# The density of states near the Fermi level and work function of films that contain lithium

The following table gives the density of states near the Fermi level and work function of 6 films that contain lithium. Every value in it was calculated with RPBE in VASP 6.6.1. I should add that the structures themselves were relaxed earlier with PBE, not with the method used for these values.

```
crystal            crystal structure                    film  DOS within 0.2 eV of the Fermi level (states/eV per atom)  work function (eV)
LiBC5(010)                      Amm2                   3.8 Å                                                        0.2                5.59
Li3GaIn(11-20)                     –  9 Å, In at the surface                                                        0.3                3.70
Li6AlGa2In(11-20)                  –  9 Å, Al at the surface                                                        0.3                3.65
Li6Ga2InCd(11-20)                  –  9 Å, Cd at the surface                                                        0.4                3.58
Li6Ga2InHg(11-20)                  –  9 Å, Hg at the surface                                                        0.4                3.56
Li2F(11-20)                CdI2 type                   5.8 Å                                                        0.2                2.45
```

I find the largest work function for LiBC5(010), at 5.59 eV, and the smallest for Li2F(11-20), at 2.45 eV. I can make out no clear relation between density of states near the Fermi level and work function in this table.